## Maximum shift of a host atom, outward shift of the neighbours and defect formation energy of point defects in crystals that contain platinum

Here I have collected maximum shift of a host atom, outward shift of the neighbours and defect formation energy for 11 point defects in crystals that contain platinum. All values were calculated with SevenNet-l3i5, using SevenNet.

| crystal | crystal structure | defect | max. shift of a host atom (Å) | mean outward shift of neighbours (Å) | defect formation energy (eV) |
|---|---|---|---|---|---|
| CdPt2Sn | P-6m2 | Sn-on-Cd antisite, cell of 32 atoms | 0.086 | -0.081 | -0.813 |
| PtRh | R-3m | Rh-on-Pt antisite, cell of 32 atoms | 0.017 | -0.006 | -0.080 |
| PtSn | NiAs type | Pt vacancy, cell of 31 atoms | 0.165 | -0.062 | 0.143 |
| Au2PdPt | P2/m | Pt-on-Au antisite (next to 6 Au, 4 Pd and 2 Pt), cell of 32 atoms | 0.035 | -0.025 | 0.263 |
| Pt | I4/mmm | Pt vacancy, −1% biaxial strain in the (001) plane, cell of 26 atoms | 0.050 | -0.045 | 0.647 |
| InPt5As | P4/mmm | In-on-As antisite, cell of 28 atoms | 0.062 | 0.061 | 0.875 |
| SrPtAs | P6_3/mmc | Pt vacancy, cell of 23 atoms | 0.155 | -0.118 | 0.922 |
| PtOsO4 | Cmmm | Pt vacancy, cell of 23 atoms | 0.162 | 0.143 | 1.137 |
| Fe2Ni3Pt3 | P-4m2 | Fe vacancy (next to 8 Ni and 4 Pt), −2% biaxial strain in the (001) plane, cell of 31 atoms | 0.202 | 0.001 | 1.352 |
| PdPt3Si2Ge2 | Pm | Ge-on-Pd antisite, cell of 32 atoms | 0.214 | 0.043 | 1.664 |
| Al2NiCuPt | P3m1 | Pt vacancy, cell of 29 atoms | 0.245 | -0.066 | 2.061 |

The Pt vacancy in Al2NiCuPt has the highest defect formation energy here, at 2.061 eV, and the Sn-on-Cd antisite in CdPt2Sn the lowest, at -0.813 eV. There is a tendency for maximum shift of a host atom and defect formation energy to go up together, with some exceptions. The tendency does not hold for the Sn-on-Cd antisite in CdPt2Sn and the Pt-on-Au antisite in Au2PdPt. Although the Sn-on-Cd antisite in CdPt2Sn has the larger maximum shift of a host atom, 0.086 Å compared with 0.035 Å, its defect formation energy of -0.813 eV is lower than the 0.263 eV of the Pt-on-Au antisite in Au2PdPt. Comparing the Pt vacancy in PtSn with the In-on-As antisite in InPt5As gives one more exception. The defect formation energy of the Pt vacancy in PtSn is lower than that of the In-on-As antisite in InPt5As (0.143 eV and 0.875 eV), even though the Pt vacancy in PtSn has the larger maximum shift of a host atom (0.165 Å and 0.062 Å).

Here the defects carry no charge, and the energies assume that atoms are exchanged with the pure elements.